Calculated band gap and electronic permittivity for crystals of three elements

The table below lists the band gap and electronic permittivity of 14 crystals of three elements, all calculated with PBEsol in ABINIT.

```
crystal	structure	band gap (eV)	electronic relative permittivity
Cs2BrCl	R-3m	4.520	2.6
CaPbF4	R-3m	4.515	2.9
K3I2Cl	P-3m1	3.780	2.8
LiAlH4	P-43m	3.631	3.4
GaBN2	P3m1	3.323	5.5
Cs4SnS4	P-43m	2.314	3.9
BaLiH3	cubic perovskite	2.068	5.3
Cs2PdC2	P-3m1	1.621	5.4
MgZnSe2	P3m1	1.574	6.0
Rb2PdC2	P-3m1	1.502	5.4
K2PdC2	P-3m1	1.337	5.6
SrMg2N2	P4mm	1.154	5.7
B3PN2	I-4m2	1.139	8.0
CaLiH3	cubic perovskite	1.058	5.5
```

On the whole, the electronic permittivity was lower where the band gap was larger, although the tendency was not strict. The tendency did not hold for MgZnSe2 and CaLiH3. Although the band gap of MgZnSe2 was larger (1.574 eV, compared with 1.058 eV), its electronic permittivity came out higher (6.0, compared with 5.5).

The tendency was also broken by GaBN2 and BaLiH3. At 3.323 eV, the band gap of GaBN2 was larger than the 2.068 eV of BaLiH3, but the electronic permittivity of GaBN2, at 5.5, was higher than the 5.3 found for BaLiH3. B3PN2 gave the highest electronic permittivity of all the crystals listed (8.0), and Cs2BrCl gave the lowest electronic permittivity (2.6).